# Calculated surface energy and ionisation energy of films that contain oxygen

Listed below are 14 films that contain oxygen together with their surface energy and ionisation energy. These values were obtained from PBEsol calculations in GPAW with local orbitals.

```
crystal	crystal structure	film	surface energy (J/m²)	ionisation energy (eV)
InCu3O2(0001)	R-3m	6.5 Å	0.23	4.773
InAu3O2(0001)	R-3m	6.8 Å	0.35	4.812
ZrGeO4(100)	C2/m	16.9 Å	0.69	6.737
TiSiO4(100)	Cmmm	6.2 Å	0.72	7.823
MgAs2O6(100)	P4_2/mnm	8.9 Å	0.74	8.145
TiO2(100)	I4_1/amd	5.7 Å	0.82	6.938
MgTa2O6(100)	P4_2/mnm	9.5 Å	1.36	8.120
TiSiN2O(010)	Cc	11.6 Å	1.60	5.162
HfO2(100)	Pca2_1	5.2 Å	1.66	7.494
AlCuO2(11-20)	P6_3/mmc	4.3 Å	1.80	4.551
ZnO(110)	rock salt	6.0 Å	1.84	5.308
SiO2(100)	Pna2_1	10.2 Å	2.02	6.609
ZrO2(001)	P4_2/mnm	8.1 Å	2.09	5.210
NbNO(010)	P2_1/c	7.5 Å	3.22	3.285
```

Comparing ionisation energy with surface energy across the table does not reveal a consistent trend.